# Sheets that contain sulfur: minimum direct gap and layer spacing

For 8 sheets that contain sulfur I calculated minimum direct gap and layer spacing with rev-vdW-DF2. The runs were done in VASP 6.6.1, and the results are in the table.

```
crystal                          form  minimum direct gap (eV)  layer spacing (Å)
GeSnS2                       3 layers                     0.98              5.453
Zr2Se3S                      3 layers                     0.41              6.090
MoS2                         4 layers                     1.69              6.177
HfS2                         4 layers                     1.02              6.192
CdSnS2                       3 layers                     0.41              7.693
GaInS2         turned 180°, S over In                     1.41              8.023
SnBiSbS4        turned 180°, S over S                     0.83             13.625
Ge2Sb2S5  parallel, S over a deeper S                     0.47             15.461
```

The layer spacing of Ge2Sb2S5 is the largest in the set (15.461 Å), and that of GeSnS2 is the smallest (5.453 Å). Sorted by layer spacing, the minimum direct gap values are scattered without a clear pattern. Zr2Se3S and MoS2 have nearly the same layer spacing (6.090 Å and 6.177 Å) but clearly different minimum direct gap (0.41 eV and 1.69 eV).